The table below lists mean nearest-neighbour distance, net spin moment per atom and degree of spin polarisation near the Fermi level for 6 crystals that contain nickel. All values were calculated with rSCAN in GPAW.

<table>
<tr><th>crystal</th><th>structure</th><th>mean nearest-neighbour distance (Å)</th><th>net moment per atom (μB)</th><th>degree of spin polarisation (%)</th></tr>
<tr><td>NiRh2Sn</td><td>Heusler</td><td>2.66</td><td>0.310</td><td>83.59</td></tr>
<tr><td>Co3Ni</td><td>I4/mmm</td><td>2.47</td><td>1.546</td><td>65.68</td></tr>
<tr><td>NiMoSi</td><td>half-Heusler</td><td>2.41</td><td>0.620</td><td>34.87</td></tr>
<tr><td>VNiSi</td><td>half-Heusler</td><td>2.36</td><td>0.329</td><td>95.76</td></tr>
<tr><td>NiO</td><td>CsCl type</td><td>2.24</td><td>1.000</td><td>100.00</td></tr>
<tr><td>NiO</td><td>zinc blende</td><td>1.92</td><td>1.000</td><td>99.98</td></tr>
</table>

As a general tendency, the degree of spin polarisation near the Fermi level is lower in crystals whose mean nearest-neighbour distance is larger. Compare NiRh2Sn and NiMoSi: the mean nearest-neighbour distance is larger for NiRh2Sn (2.66 Å against 2.41 Å), while the degree of spin polarisation near the Fermi level of NiRh2Sn is higher (83.59 % against 34.87 %). In this set, the mean nearest-neighbour distance spans 1.92 Å (NiO (zinc blende)) to 2.66 Å (NiRh2Sn).